**Computed elastic constant C11 and volume per atom for crystals that contain boron**

The table that follows reports the elastic constant C11 and volume per atom of 14 crystals that contain boron, each calculated with PBEsol in VASP 6.6.1.

| crystal | C11 (GPa) | volume per atom (Å³) |
|---|---|---|
| LuBSe3 (R-3c) | 111.5 | 23.67 |
| In2BAs2P (I-4m2) | 114.3 | 21.87 |
| Al2BAs3 (P3m1) | 142.1 | 19.82 |
| AlB2Sb2As (P3m1) | 184.5 | 19.67 |
| AlBAs2 (P-4m2) | 185.6 | 18.04 |
| AlBSbN (R3m) | 215.9 | 14.43 |
| InBPN (R3m) | 247.9 | 13.74 |
| Sc2InBN4 (P4/mmm) | 261.1 | 11.14 |
| Mg2Ni3B (R-3m) | 282.7 | 11.44 |
| Nb2BAs (P6_3/mmc) | 323.5 | 14.55 |
| B6Bi (R-3m) | 346.4 | 10.63 |
| CaB6 (Pm-3m) | 440.4 | 10.06 |
| B2PN (I-42d) | 494.3 | 8.50 |
| CrB2 (P6/mmm) | 598.5 | 7.36 |

Among these crystals, CrB2 has the highest elastic constant C11 at 598.5 GPa, while LuBSe3 has the lowest at 111.5 GPa. In general, the volume per atom is smaller where the elastic constant C11 is higher, although the trend is not strict. Compare Nb2BAs with InBPN. The elastic constant C11 is higher for Nb2BAs (323.5 GPa against 247.9 GPa), but the volume per atom of Nb2BAs is larger (14.55 Å³ against 13.74 Å³). Of the entries, 5 crystals contain arsenic, and their mean elastic constant C11 is 190.0 GPa, whereas the remaining crystals average 333.2 GPa.